Crystals of space group Pmmm: calculated net spin moment per atom and density of states near the Fermi level

For this part of the work we calculated the net spin moment per atom and density of states near the Fermi level of 8 crystals of space group Pmmm, using LDA as implemented in FLEUR, and the results are collected in the table below. Before these calculations, the crystal structures had been relaxed with PBE. We list the mean atomic mass only for reference, since it follows from the chemical formula and not from the calculations.

| crystal | net moment per atom (μB) | DOS within 0.2 eV of the Fermi level (states/eV per atom) | mean atomic mass (u) |
|---|---|---|---|
| Fe2Co3Ni3 | 1.5 | 0.928 | 58 |
| Fe3Mo3Ge2 | 0.7 | 0.978 | 75 |
| Fe2CoCu | 1.6 | 1.016 | 59 |
| CoRu7 | 0.0 | 1.231 | 96 |
| Ni2AuIr | 0.0 | 1.628 | 127 |
| Ni2PdPt | 0.5 | 1.734 | 105 |
| Ni5Pt | 0.6 | 1.752 | 81 |
| Ni7Pd | 0.6 | 1.783 | 65 |

On the whole, crystals with a higher mean atomic mass tend to have a smaller net spin moment per atom, although the trend is not without exceptions. Against this trend, Fe3Mo3Ge2 combines a higher mean atomic mass than Ni7Pd (75 u versus 65 u) with a net spin moment per atom that is larger (0.7 μB versus 0.6 μB). If we group together the 3 crystals that contain iron, their mean net spin moment per atom comes to 1.3 μB, while the other crystals average 0.3 μB.